Density of states near the Fermi level and Fermi velocity of crystals of three elements, calculated values

Using Elk 10.4.9 at the LDA level, I obtained the density of states near the Fermi level and Fermi velocity of 7 crystals of three elements, as listed below. The structures used here had already been relaxed with PBEsol. The column of mean atomic mass needs no calculation, since the formula determines it.

```
crystal            DOS within 0.2 eV of the Fermi level (states/eV per atom)  mean Fermi velocity (×10⁵ m/s)  mean atomic mass (u)
HfGaAu2 (Heusler)                                                       0.35                            8.00                160.54
LaPt2Si (R-3m)                                                          0.46                            6.13                139.29
GaCdCu (Pmmm)                                                           0.32                           10.39                 81.89
LaNi2Si (R-3m)                                                          0.70                            4.26                 71.10
LiInSe (P4/mmm)                                                         0.34                            7.22                 66.91
AlNi2Ag (F-43m)                                                         0.56                            5.77                 63.06
VMoN2 (R-3m)                                                            0.80                            4.16                 43.73
```

In most cases, the crystal with the higher density of states near the Fermi level has the lower Fermi velocity. One counterexample is HfGaAu2 compared with LiInSe. Its density of states near the Fermi level is higher (0.35 states/eV per atom versus 0.34 states/eV per atom), while its Fermi velocity is higher (8.00 ×10⁵ m/s versus 7.22 ×10⁵ m/s). Among these crystals, the density of states near the Fermi level of VMoN2 is highest, at 0.80 states/eV per atom, while that of GaCdCu is lowest, at 0.32 states/eV per atom.